**Films with (0001) faces and their mean nearest-neighbour distance and surface energy**

The following table collects calculated values of the mean nearest-neighbour distance and surface energy for 8 films with (0001) faces. Each value was obtained with PET-OMat-S, as implemented in UPET 0.3.1.

```
crystal,crystal structure,film,mean nearest-neighbour distance (Å),surface energy (J/m²)
Si3N4(0001),P6_3/m,4.3 Å,1.675,2.820
MnCo2(0001),CdI2 type,17.6 Å,2.407,2.159
NiIr2(0001),CdI2 type,12.8 Å,2.561,2.005
Li3Al2(0001),R-3m,14.1 Å,2.673,1.804
NbGe2(0001),P6_222,4.5 Å,2.663,1.425
Ag2Au(0001),CdI2 type,21.7 Å,2.921,0.781
Mg3Sn(0001),P6_3/mmc,15.6 Å,3.126,0.494
Li2MgPb(0001),P6_3/mmc,4.3 Å,2.789,0.380
```

The mean nearest-neighbour distance ranges from 1.675 Å for Si3N4(0001) to 3.126 Å for Mg3Sn(0001). In general, the surface energy falls as the mean nearest-neighbour distance rises, though not in every case. The tendency does not hold for Li3Al2(0001) and NbGe2(0001). Of the two, Li3Al2(0001) has the larger mean nearest-neighbour distance, at 2.673 Å compared with 2.663 Å. Its surface energy, however, is higher: 1.804 J/m² compared with 1.425 J/m².